## Survey of crystals that contain zirconium with respect to minimum direct gaps

For 7 crystals that contain zirconium, the minimum direct gaps were calculated with PW91 using VASP. The results are collected in the following table. The atomic positions and cell parameters were fixed at the result of a preceding relaxation with PBEsol. Unlike the other columns, the mean atomic mass is derived from the formula alone and was not calculated.

```
crystal           minimum direct gap (eV)  mean atomic mass (u)
ZrSi2O6 (C222)                      5.405                  27.0
ZrSiO4 (F-43m)                      4.943                  30.6
ZrHfO4 (P2_1/m)                     4.386                  55.6
ZrHf2TiO8 (C222)                    2.996                  52.0
ZrTiPb2O6 (P4mm)                    2.899                  64.9
Zr4SO7 (Pmm2)                       1.794                  42.4
ZrHfSe4 (P-4m2)                     0.337                  97.6
```

In general, the minimum direct gap is smaller where the mean atomic mass is higher, with some exceptions. Not every pair follows the trend, however. ZrHfO4 has a higher mean atomic mass than Zr4SO7, with 55.6 u compared with 42.4 u, but its minimum direct gap of 4.386 eV is larger than the 1.794 eV of Zr4SO7. The minimum direct gap ranges from 0.337 eV for ZrHfSe4 to 5.405 eV for ZrSi2O6.